## Zinc vacancies: outward shift of the neighbours, defect formation energy and maximum shift of a host atom

The table lists outward shift of the neighbours, defect formation energy and maximum shift of a host atom for 13 zinc vacancies. All values were calculated with PBE in Quantum ESPRESSO.

| crystal | crystal structure | defect | mean outward shift of neighbours (Å) | defect formation energy (eV) | max. shift of a host atom (Å) |
|---|---|---|---|---|---|
| Zn2SeS | P-4m2 | Zn vacancy, +3% biaxial strain in the (001) plane, cell of 31 atoms | -0.011 | 3.594 | 0.10 |
| ZnSiN2 | P3m1 | Zn vacancy, cell of 35 atoms | 0.005 | 3.081 | 0.09 |
| Zn6Te2Se3S | P3m1 | Zn vacancy (site 5 of 6), cell of 35 atoms | 0.098 | 2.852 | 0.19 |
| Zn3Te2Se | Cmc2_1 | Zn vacancy (site 1 of 3), cell of 23 atoms | -0.177 | 2.268 | 0.20 |
| MgZn7O8 | P3m1 | Zn vacancy (site 6 of 7), cell of 47 atoms | 0.275 | 5.270 | 0.35 |
| ZnCdHgS3 | P3m1 | Zn vacancy, cell of 23 atoms | 0.029 | 3.662 | 0.17 |
| MgZnO2 | R-3m | Zn vacancy, cell of 27 atoms | 0.140 | 4.695 | 0.14 |
| Zn2Cd3SeS4 | R3m | Zn vacancy (next to 3 S and 1 Se), cell of 29 atoms | 0.019 | 3.504 | 0.33 |
| ZnS | I-4m2 | Zn vacancy, −1.2% biaxial strain in the (001) plane, cell of 31 atoms | -0.050 | 2.417 | 0.08 |
| ZnBeO2 | I-42d | Zn vacancy, cell of 31 atoms | 0.182 | 4.666 | 0.18 |
| Zn5Cd | P-6m2 | Zn vacancy (site 3 of 3), cell of 23 atoms | -0.072 | 0.176 | 0.14 |
| MgZn5O6 | P3m1 | Zn vacancy (site 3 of 5), cell of 35 atoms | 0.277 | 5.355 | 0.37 |
| Zn3CdO4 | P3m1 | Zn vacancy (site 1 of 3), cell of 31 atoms | 0.203 | 5.076 | 0.23 |

The Zn vacancy in MgZn5O6 and the Zn vacancy in Zn3Te2Se mark the two ends of the outward shift of the neighbours range. The value is 0.277 Å for the Zn vacancy in MgZn5O6 and -0.177 Å for the Zn vacancy in Zn3Te2Se. Crystals with a higher defect formation energy mostly have a larger outward shift of the neighbours as well. Compare the Zn vacancy in Zn2SeS with the Zn vacancy in Zn6Te2Se3S. The defect formation energy is 3.594 eV for the Zn vacancy in Zn2SeS and 2.852 eV for the Zn vacancy in Zn6Te2Se3S. The outward shift of the neighbours is -0.011 Å for the Zn vacancy in Zn2SeS and 0.098 Å for the Zn vacancy in Zn6Te2Se3S, so the Zn vacancy in Zn2SeS has the smaller outward shift of the neighbours despite its higher defect formation energy.

Defect energies are given for neutral defects. Atoms are exchanged with the pure elements.